## Calculated maximum shift of a host atom and outward shift of the neighbours of cadmium vacancies

The following table gives the maximum shift of a host atom and outward shift of the neighbours for 16 cadmium vacancies. Every entry is the result of a PBEsol calculation performed with VASP.

```json
[
  {"crystal": "ZnCdSn2O6", "crystal structure": "R3", "defect": "Cd vacancy, cell of 39 atoms", "max. shift of a host atom (Å)": 0.20, "mean outward shift of neighbours (Å)": 0.1},
  {"crystal": "CdAs2", "crystal structure": "I4_122", "defect": "Cd vacancy, cell of 23 atoms", "max. shift of a host atom (Å)": 0.07, "mean outward shift of neighbours (Å)": -0.1},
  {"crystal": "Cd5HgS6", "crystal structure": "Pm", "defect": "Cd vacancy (site 3 of 5), cell of 23 atoms", "max. shift of a host atom (Å)": 0.20, "mean outward shift of neighbours (Å)": -0.1},
  {"crystal": "Zn2CdSeS2", "crystal structure": "I-4m2", "defect": "Cd vacancy, cell of 29 atoms", "max. shift of a host atom (Å)": 0.17, "mean outward shift of neighbours (Å)": -0.2},
  {"crystal": "Cd6Te3Se2S", "crystal structure": "P3m1", "defect": "Cd vacancy (site 2 of 6), cell of 35 atoms", "max. shift of a host atom (Å)": 0.37, "mean outward shift of neighbours (Å)": -0.2},
  {"crystal": "Cd2HgSe3", "crystal structure": "P3m1", "defect": "Cd vacancy (site 2 of 2), cell of 23 atoms", "max. shift of a host atom (Å)": 0.23, "mean outward shift of neighbours (Å)": -0.2},
  {"crystal": "MgCd4Te4Se", "crystal structure": "Cm", "defect": "Cd vacancy (site 2 of 4), cell of 29 atoms", "max. shift of a host atom (Å)": 0.34, "mean outward shift of neighbours (Å)": -0.2},
  {"crystal": "Zn3Cd3SeS5", "crystal structure": "P3m1", "defect": "Cd vacancy (site 2 of 3), cell of 35 atoms", "max. shift of a host atom (Å)": 0.23, "mean outward shift of neighbours (Å)": -0.2},
  {"crystal": "CdZnS2", "crystal structure": "R3m", "defect": "Cd vacancy, cell of 27 atoms", "max. shift of a host atom (Å)": 0.30, "mean outward shift of neighbours (Å)": -0.2},
  {"crystal": "Be3CdSe3S", "crystal structure": "R3m", "defect": "Cd vacancy, cell of 31 atoms", "max. shift of a host atom (Å)": 0.25, "mean outward shift of neighbours (Å)": -0.2},
  {"crystal": "CdCu2SiSe4", "crystal structure": "I-4", "defect": "Cd vacancy, cell of 31 atoms", "max. shift of a host atom (Å)": 0.25, "mean outward shift of neighbours (Å)": -0.2},
  {"crystal": "Cd5SeS4", "crystal structure": "R3m", "defect": "Cd vacancy (site 5 of 5), cell of 29 atoms", "max. shift of a host atom (Å)": 0.29, "mean outward shift of neighbours (Å)": -0.3},
  {"crystal": "ZnCdTe2", "crystal structure": "P-4m2", "defect": "Cd vacancy, cell of 31 atoms", "max. shift of a host atom (Å)": 0.30, "mean outward shift of neighbours (Å)": -0.3},
  {"crystal": "Zn3Cd2HgTe6", "crystal structure": "P3m1", "defect": "Cd vacancy (site 2 of 2), cell of 35 atoms", "max. shift of a host atom (Å)": 0.37, "mean outward shift of neighbours (Å)": -0.3},
  {"crystal": "Cd2TeS", "crystal structure": "R3m", "defect": "Cd vacancy (next to 1 S and 3 Te), cell of 27 atoms", "max. shift of a host atom (Å)": 0.46, "mean outward shift of neighbours (Å)": -0.4},
  {"crystal": "CdSnAs2", "crystal structure": "P-4m2", "defect": "Cd vacancy, cell of 31 atoms", "max. shift of a host atom (Å)": 0.45, "mean outward shift of neighbours (Å)": -0.4}
]
```

There is a tendency, though not a strict one, for the outward shift of the neighbours to decrease as the maximum shift of a host atom increases. A counterexample: the Cd vacancy in Cd6Te3Se2S (maximum shift of a host atom 0.37 Å, outward shift of the neighbours −0.2 Å) and the Cd vacancy in Cd5SeS4 (maximum shift of a host atom 0.29 Å, outward shift of the neighbours −0.3 Å). The maximum shift of a host atom of the Cd vacancy in Cd6Te3Se2S is larger, yet its outward shift of the neighbours is larger. Of the crystals in the table, the Cd vacancy in Cd2TeS has the largest maximum shift of a host atom, 0.46 Å, and the Cd vacancy in CdAs2 the smallest, 0.07 Å.